For 9 crystals of space group P2_1/m, the minimum direct gaps were calculated with r2SCAN using VASP, and the results are collected in the table below. Each structure had already been relaxed with PBEsol, and these calculations were performed on the resulting geometries. Unlike the other columns, the mean atomic mass is taken from the formula rather than from the calculations.

```
crystal   minimum direct gap (eV)  mean atomic mass (u)
Pb3TeSe2                    0.719                 151.2
PbTeO3                      2.560                  76.6
ZrTiSe4                     0.457                  75.8
SrTeO3                      2.006                  52.6
TaNbO5                      3.223                  50.6
ZrTiS4                      0.757                  44.6
RbHO                        3.990                  34.2
ZrTiO4                      3.287                  33.8
NaHO                        3.675                  13.3
```

Crystals with a larger minimum direct gap tend, on the whole, to have a lower mean atomic mass. PbTeO3 and ZrTiS4 illustrate an exception: the minimum direct gap of PbTeO3 (2.560 eV) is larger than that of ZrTiS4 (0.757 eV), but the mean atomic mass of PbTeO3 (76.6 u) is higher than that of ZrTiS4 (44.6 u). The minimum direct gap ranges from 0.457 eV for ZrTiSe4 up to 3.990 eV for RbHO. If the table is divided according to whether the crystals contain oxygen, the 6 that do have a mean minimum direct gap of 3.123 eV and the rest 0.644 eV.